**Band gaps of crystals that contain oxygen from calculation**

Below are 8 crystals that contain oxygen. Their band gaps come from rVV10 calculations carried out in Quantum ESPRESSO 7.5. All structures were taken after a relaxation with PBE. Unlike the other columns, the mean atomic mass comes directly from the formula, not from the calculations.

```
crystal     structure  mean atomic mass (u)  band gap (eV)
ScBiO3           P3m1                 60.39          1.281
Ba2CaMoO6        I4/m                 50.67          2.176
BaSrHfTiO6       Pmmm                 54.73          2.338
LaInO3           Pnma                 60.35          2.634
ScNbPb2O6        Amm2                 64.83          2.797
ZrO2           P2_1/c                 41.07          3.613
Ba2CaHf3O9       Amm2                 66.28          3.788
YClO           P4/nmm                 46.79          5.053
```

YClO has the largest band gap in the table, 5.053 eV, and ScBiO3 the smallest, 1.281 eV. The band gap does not follow the mean atomic mass in any clear way here.